# Summary of computed volume per atom and density for crystals that contain titanium

The following table contains the calculated volume per atom and density for 16 crystals that contain titanium. All values were obtained with r2SCAN+D3(BJ) in VASP.

| crystal | structure | volume per atom (Å³) | density (g/cm³) |
|---|---|---|---|
| TiW3SeS7 | P3m1 | 18.473 | 6.763 |
| TiWSeS3 | P3m1 | 19.086 | 5.900 |
| TiSeS | P-3m1 | 20.345 | 4.323 |
| TiSe3 | P2_1/m | 21.555 | 5.485 |
| TiPt3Se8 | C2/m | 21.590 | 8.107 |
| ZrTiSeS3 | P3m1 | 21.650 | 4.017 |
| Ti3TeSe5 | P3m1 | 22.666 | 5.422 |
| TiTeSe2 | Pm | 23.198 | 5.966 |
| HfTiSn2Se3S5 | Pm | 23.326 | 5.108 |
| ZrTiSe4 | P2/m | 23.667 | 5.320 |
| TiSe5 | Cmcm | 24.138 | 5.076 |
| TiTeSe | P2_1/m | 24.722 | 5.697 |
| ZrHfTiTe2Se4 | Cm | 26.228 | 6.251 |
| TiPtTe4 | P2/m | 26.844 | 7.767 |
| TiTe2 | P6_3/mmc | 27.822 | 6.029 |
| ZrTiTe4 | P2/m | 28.797 | 6.242 |

The density and the volume per atom did not show any consistent trend with respect to each other in this set. Densities were calculated by dividing the mean atomic mass (in u) by the volume per atom (in Å³) and multiplying by 1.6605, which gives g/cm³.

Among these crystals, the density reached its maximum of 8.107 g/cm³ for TiPt3Se8 and its minimum of 4.017 g/cm³ for ZrTiSeS3. The 13 crystals that contain selenium had a mean density of 5.649 g/cm³, compared with 6.679 g/cm³ for the remainder.